Calculated band gaps for crystals of space group Cm that contain nitrogen

For 15 crystals of space group Cm that contain nitrogen, the table gives the band gaps as calculated with PBE. The calculations were run in GPAW 26.7.0. The relaxation of the structures was done separately, with PBEsol, before these calculations. The mean atomic mass needs no calculation of this kind, since it follows from the formula of each crystal.

```
crystal      band gap (eV)  mean atomic mass (u)
Al6PN5               1.478                 21.91
YSc2Al3N6            0.972                 28.65
AlGa2BN4             2.916                 29.16
Sc2Al3Ga2N7          2.081                 29.17
ScGa2BN4             2.160                 31.41
Al4Ga4PN7            0.000                 32.24
NaLiGe4N6            2.620                 33.71
YAlGaN3              2.375                 37.94
YSc2Ga3N6            1.464                 39.34
SiGeSnN4             1.163                 39.35
Ga2InBN4             1.163                 40.14
TiMoCN               0.000                 42.46
Zr2N2O               1.605                 45.29
YSc2In3N6            1.434                 50.61
ZrGePb2N4            1.769                 79.29
```

Knowing the band gap of one of these crystals doesn't tell you much about its mean atomic mass. No uniform trend of the band gap accompanies the steps down the group in YSc2Al3N6 0.972 eV, YSc2Ga3N6 1.464 eV, YSc2In3N6 1.434 eV. As a rule, PBE underestimates band gaps compared with measurements.